The density and mean nearest-neighbour distance of crystals of three elements

This table collects 10 crystals of three elements together with their density and mean nearest-neighbour distance. The values come from calculations with PBEsol, run in VASP. The mean atomic mass only depends on which atoms are in the formula, so it is not part of the calculated results.

<table>
<tr><th>crystal</th><th>mean atomic mass (u)</th><th>density (g/cm³)</th><th>mean nearest-neighbour distance (Å)</th></tr>
<tr><td>AgPS2 (R-3)</td><td>50.7</td><td>4.2</td><td>2.24</td></tr>
<tr><td>Pb6SeS5 (C2/m)</td><td>123.5</td><td>7.8</td><td>2.95</td></tr>
<tr><td>NiPdSi (P-62m)</td><td>64.4</td><td>8.7</td><td>2.35</td></tr>
<tr><td>In2Ag9Au (P4/mmm)</td><td>116.5</td><td>11.1</td><td>2.88</td></tr>
<tr><td>TlCuTe2 (P-4m2)</td><td>130.8</td><td>7.1</td><td>2.64</td></tr>
<tr><td>BeCd2Te3 (Imm2)</td><td>102.8</td><td>5.8</td><td>2.56</td></tr>
<tr><td>CaHfH6 (C2/m)</td><td>28.1</td><td>6.1</td><td>1.98</td></tr>
<tr><td>ZnGa2Ni (P-3m1)</td><td>65.9</td><td>7.1</td><td>2.41</td></tr>
<tr><td>PbZrO3 (Pnma)</td><td>69.3</td><td>8.3</td><td>2.19</td></tr>
<tr><td>Si7Ge4Pb (Cm)</td><td>57.9</td><td>4.3</td><td>2.39</td></tr>
</table>

The mean nearest-neighbour distance runs from 1.98 Å for CaHfH6 up to 2.95 Å for Pb6SeS5. As a general tendency, the mean nearest-neighbour distance is larger where the mean atomic mass is higher. Here is one case that does not fit: the mean atomic mass is 69.3 u for PbZrO3 and 57.9 u for Si7Ge4Pb, while the mean nearest-neighbour distance is 2.19 Å for PbZrO3 and 2.39 Å for Si7Ge4Pb, so PbZrO3 has the smaller mean nearest-neighbour distance of the two.